The table below lists the density, band gap and mean nearest-neighbour distance of 13 crystals of space group C2 that contain phosphorus, calculated at the PBE level with VASP 6.6.1.

```
crystal         density (g/cm³)  band gap (eV)  mean nearest-neighbour distance (Å)
Ag2P2Te5S                  5.41            0.0                                2.504
Zn2GeP2Cl2                 3.25            0.8                                2.309
Nb4As3P                    7.54            0.0                                2.590
In6SbAsP4                  4.90            0.0                                2.618
Al6SbAs2P3                 3.15            1.0                                2.438
Ga2In2Sb3P                 5.23            0.0                                2.574
Zn2GeP2I2                  4.34            0.8                                2.444
In2AsP                     4.97            0.0                                2.612
Ga2In2As3P                 5.04            0.0                                2.487
NaCrP2S7                   2.19            1.2                                2.172
Ga4In4Sb3As3P2             5.13            0.0                                2.570
Zn2GeP2Br2                 3.92            0.6                                2.376
Nb4AsP3                    6.83            0.0                                2.548
```

Across the table, the band gap generally runs opposite to the density: where the density is higher, the band gap is usually smaller. For Zn2GeP2I2 and Zn2GeP2Br2 the tendency does not hold. With 4.34 g/cm³, the density of Zn2GeP2I2 is higher than the 3.92 g/cm³ of Zn2GeP2Br2, yet its band gap, 0.8 eV, is larger than 0.6 eV. In the series Zn2GeP2Cl2 3.25 g/cm³, Zn2GeP2Br2 3.92 g/cm³, Zn2GeP2I2 4.34 g/cm³, in which a single element is replaced by the next one down its group, the density increases at each step.